### Defect formation energy and maximum shift of a host atom of hydrogen interstitials

This table gives calculated values of the defect formation energy and maximum shift of a host atom for 19 hydrogen interstitials, obtained with PET-OMAD-S in UPET.

| crystal | crystal structure | defect | defect formation energy (eV) | max. shift of a host atom (Å) |
|---|---|---|---|---|
| Si11C | Pm | H interstitial, cell of 25 atoms | -0.127 | 0.794 |
| Al3Rh | Cu3Au type | H interstitial, cell of 33 atoms | 0.545 | 0.044 |
| AlIn2As2N | Imm2 | H interstitial, cell of 31 atoms | -0.474 | 1.053 |
| MoO3 | P2_1/c | H interstitial, cell of 33 atoms | -0.938 | 0.316 |
| NbN | NiAs type | H interstitial, cell of 37 atoms | 1.006 | 0.052 |
| TaMoC2 | P-6m2 | H interstitial, cell of 37 atoms | -0.056 | 0.059 |
| Si3Ge4Sn | Amm2 | H interstitial, cell of 33 atoms | 0.799 | 0.495 |
| GaAlAs2 | Cm | H interstitial, cell of 33 atoms | 1.268 | 0.426 |
| Ti2C | Fd-3m | H interstitial, cell of 25 atoms | -1.206 | 0.005 |
| Si3As4 | P-43m | H interstitial, cell of 29 atoms | 1.148 | 0.449 |
| Cu | fcc | H interstitial, cell of 28 atoms | 0.243 | 0.040 |
| HfWO5 | Pm | H interstitial, −1% biaxial strain in the (001) plane, cell of 29 atoms | -1.401 | 0.344 |
| Ge3C | P3m1 | H interstitial, cell of 37 atoms | 0.158 | 0.572 |
| ZrN | NiAs type | H interstitial, +0.8% biaxial strain in the (0001) plane, cell of 37 atoms | 0.474 | 0.032 |
| Hf2Au | I4/mmm | H interstitial, −0.75% biaxial strain in the (001) plane, cell of 28 atoms | -0.580 | 0.124 |
| NiS | P4_2/mmc | H interstitial, cell of 33 atoms | -0.122 | 0.120 |
| HfW5N6 | P-31m | H interstitial, cell of 37 atoms | 1.587 | 0.097 |
| ZrTaSi2 | R-3m | H interstitial, cell of 29 atoms | 0.281 | 0.532 |
| MgS | rock salt | H interstitial, cell of 33 atoms | 1.825 | 0.248 |

The maximum shift of a host atom ranges from 0.005 Å for the H interstitial in Ti2C to 1.053 Å for the H interstitial in AlIn2As2N. The table shows no clear relation between maximum shift of a host atom and defect formation energy. The mean maximum shift of a host atom is 0.643 Å for the 3 crystals that contain arsenic and 0.242 Å for all others. All defects considered are neutral. Their energies are given for atoms exchanged with the pure elements.